Computed mean nearest-neighbour distance and work function of films that contain copper

We run the unnamed code with PBE on 12 films that contain copper and report their calculated mean nearest-neighbour distance and work function in the table.

| crystal | crystal structure | film | mean nearest-neighbour distance (Å) | work function (eV) |
|---|---|---|---|---|
| Ba2YCu3O6(101) | P4/mmm | 11.1 Å | 2.030 | 3.7 |
| GdCuAs2(100) | P4/nmm | 7.9 Å | 2.565 | 3.9 |
| CaCoCu4O6(100) | – | 8 Å, Ca at the surface | 1.922 | 4.0 |
| Al6CuAg(010) | – | 12 Å, Cu at the surface | 2.650 | 4.1 |
| Al2NiCu(010) | Cm | 5.8 Å | 2.431 | 4.1 |
| CuAgSn(001) | I4/mmm | 12.8 Å | 2.738 | 4.3 |
| Al4NiCu2(11-20) | R3m | 5.5 Å | 2.522 | 4.3 |
| TiCu(101) | P4/nmm | 13.8 Å | 2.587 | 4.3 |
| Al4Cu3(100) | C2/m | 4.4 Å | 2.584 | 4.3 |
| Al5Cu5Ag3Pt2(100) | – | 8 Å, Pt at the surface | 2.555 | 4.5 |
| CuAu(11-20) | WC type | 4.3 Å | 2.572 | 5.0 |
| Cu3SO2(101) | – | 8 Å, S at the surface | 1.964 | 5.3 |

The work function ranges from 3.7 eV for Ba2YCu3O6(101) to 5.3 eV for Cu3SO2(101). The work function does not follow the mean nearest-neighbour distance in any clear way here.